# Table of band gap and effective hole mass for crystals of three elements

We calculated the band gap and effective hole mass of 10 crystals of three elements. The method was AM05. The program was VASP 6.6.1. The results are collected in the table below.

```
crystal          structure  band gap (eV)  hole mass (mₑ)
MgZnSe2              Fd-3m          0.346           0.530
Y3GaN4               P-43m          0.415           1.425
AlGa2As3             I-4m2          0.859           0.129
SrSnO3    cubic perovskite          1.289           0.987
SrTiO3    cubic perovskite          1.782           1.134
Sr3Ti2O7            I4/mmm          1.851           1.374
SrMgO2              P4/mmm          1.871           1.038
Sc3GaN4              P-43m          1.987           2.357
HfSnO4                Pmma          2.945           3.844
GeC3O8                  C2          3.876           2.148
```

The effective hole mass is largest for HfSnO4. Its value is 3.844 mₑ. The effective hole mass is smallest for AlGa2As3. Its value is 0.129 mₑ. There is a tendency in the table. Crystals with a larger effective hole mass generally show a larger band gap. It holds for most crystals, but not necessarily for all. Not every crystal follows this trend. Compare Y3GaN4 with SrMgO2. Y3GaN4 has the larger effective hole mass of the two, 1.425 mₑ against 1.038 mₑ. Yet its band gap is smaller, 0.415 eV against 1.871 eV.

The method AM05 usually underestimates band gaps. That is, its band gaps are usually smaller than measured ones.